# Films with (001) faces that contain sulfur: electron affinity, ionisation energy and minimum direct gap

The table lists electron affinity, ionisation energy and minimum direct gap for 6 films with (001) faces that contain sulfur. All values were calculated with LAK in VASP 6.6.1. The crystal structures had been relaxed with a different method, PBEsol, before these calculations.

| crystal | crystal structure | film | electron affinity (eV) | ionisation energy (eV) | minimum direct gap (eV) |
|---|---|---|---|---|---|
| SrS(001) | – | 15 Å, Sr at the surface | 1.81 | 4.87 | 3.06 |
| CdS(001) | rock salt | 5.4 Å | 4.01 | 5.63 | 2.77 |
| Sr3Pb2S5(001) | – | 15 Å, Pb at the surface | 3.01 | 4.77 | 2.04 |
| SnS2(001) | Fd-3m | 10.3 Å | 4.85 | 6.26 | 1.41 |
| PbS(001) | rock salt | 8.8 Å | 3.16 | 4.55 | 1.39 |
| Sr3Zn2S5(001) | – | 15 Å, Zn at the surface | 6.04 | 6.85 | 1.02 |

A tendency is seen: as the electron affinity rises, the minimum direct gap mostly falls. Compare CdS(001) (electron affinity 4.01 eV, minimum direct gap 2.77 eV) with Sr3Pb2S5(001) (electron affinity 3.01 eV, minimum direct gap 2.04 eV). CdS(001) has the larger electron affinity, yet the larger minimum direct gap. At 3.06 eV, the minimum direct gap of SrS(001) is the largest in the table. The smallest is that of Sr3Zn2S5(001), at 1.02 eV.